The table below collects the minimum optical phonon frequency and maximum zone-centre phonon frequency without LO shift for 10 crystals that contain oxygen, computed with HSE06+D3 in VASP 6.6.1. Unlike the other columns, the mean atomic mass follows from the formula alone.

```
crystal           min. optical phonon at Γ (cm⁻¹)  max. phonon at Γ, no LO shift (cm⁻¹)  mean atomic mass (u)
HgO (C2/c)                                     58                                612.63                108.29
CO2 (Cmce)                                     59                               2452.30                 14.67
SO2 (Aea2)                                     51                               1352.91                 21.35
CO2 (R-3c)                                     23                               2468.96                 14.67
HgO (Pnma)                                     37                                620.22                108.29
CO (Pnma)                                      35                               2235.44                 14.00
CO2 (Pnma)                                     51                               2479.09                 14.67
SeCO (R3m)                                     77                               2067.10                 35.66
CO2 (Pa-3)                                     59                               2454.92                 14.67
H4CN2O (P-42_1m)                               50                               3640.40                  7.51
```

As a rough rule in this table, a higher mean atomic mass goes along with a lower maximum zone-centre phonon frequency without LO shift, with some exceptions. Not every pair fits. With 14.67 u, CO2 (R-3c) has a higher mean atomic mass than CO (14.00 u), and still its maximum zone-centre phonon frequency without LO shift of 2468.96 cm⁻¹ is higher than that of CO, 2235.44 cm⁻¹.